# Minimum direct gap, ionisation energy and electron affinity: calculated values for films with (001) faces

This table gives calculated values of the minimum direct gap, ionisation energy and electron affinity for 7 films with (001) faces, obtained with AM05 in SIESTA. Structural relaxation preceded the calculations and was done with PBE.

```
crystal	crystal structure	film	minimum direct gap (eV)	ionisation energy (eV)	electron affinity (eV)
LuNbO4(001)	P2/c	10.5 Å	3.140	7.2	4.0
K2SnTe3(001)	Cmce	8.8 Å	1.380	5.1	3.7
TiO2(001)	Pnma	18.1 Å	2.631	6.2	3.8
Al4GeO8(001)	C2/m	22.8 Å	1.812	6.6	4.8
Zr3HfO8(001)	Immm	10.4 Å	2.706	6.8	4.2
Si2Ge(001)	C2/c	16.2 Å, H-capped	0.652	4.3	3.6
Si(001)	Cmcm	19.1 Å, H-capped	0.560	4.3	3.8
```

Sorted by minimum direct gap, the crystals fall roughly into the same order by ionisation energy. A larger minimum direct gap usually comes with a higher ionisation energy. TiO2(001) and Al4GeO8(001) run against this tendency. Although the minimum direct gap of TiO2(001) is larger, 2.631 eV as against 1.812 eV, its ionisation energy (6.2 eV) is lower than that of Al4GeO8(001) (6.6 eV). The minimum direct gap is largest for LuNbO4(001) (3.140 eV) and smallest for Si(001) (0.560 eV).